In the table that follows, 8 crystals of space group Cm are listed together with their effective hole mass and band gap, as calculated with PBE+D3(BJ) in VASP. It should be borne in mind that the mean atomic mass is determined by the chemical formula alone and was not calculated.

```
crystal     hole mass (mₑ)  band gap (eV)  mean atomic mass (u)
BiSb3Se5S            0.341          0.317                 100.1
In3SbSe4S2           0.550          0.442                  84.6
GaIn5Se5S            0.154          0.460                  89.2
Mo5Te3Se7            1.040          0.664                  94.4
As2Se2S              0.344          0.688                  68.0
Ga5InTe6             0.260          0.696                 102.4
WMo2Se6              0.865          0.783                  94.4
Al6TeSe2S3           0.499          1.246                  45.3
```

Among the crystals listed, Mo5Te3Se7 has the largest effective hole mass, at 1.040 mₑ, whereas the smallest effective hole mass, 0.154 mₑ, belongs to GaIn5Se5S. For these crystals, knowledge of the band gap gives no clear indication of the effective hole mass.